The transverse speed of sound, lattice parameter b and Fermi velocity of 8 crystals of space group P2/m that contain molybdenum are collected here. Each value is the result of a calculation with r2SCAN in the unnamed code.

```
crystal  transverse speed of sound (km/s)   b (Å)  mean Fermi velocity (×10⁵ m/s)
NbMo3                                3.30  4.4998                           7.529
NbWMo2                               3.09  4.4897                           7.713
TaNbMo2                              2.55  4.4711                           6.132
WMo3                                 3.30  4.4570                           7.688
TiMo3                                3.13  4.4178                           4.735
TiNbMo2                              2.62  4.3965                           4.033
ZrVMo2                               2.37  4.3214                           4.055
HfVMo2                               2.30  4.3191                           4.045
```

NbWMo2 has the highest Fermi velocity in the table, 7.713 ×10⁵ m/s. The lowest Fermi velocity belongs to TiNbMo2, at 4.033 ×10⁵ m/s. Crystals with a higher Fermi velocity tend to have a larger lattice parameter b as well. NbWMo2 and NbMo3 go against this. Although NbWMo2 has the higher Fermi velocity of the two (7.713 ×10⁵ m/s and 7.529 ×10⁵ m/s), its lattice parameter b of 4.4897 Å is smaller than the 4.4998 Å of NbMo3.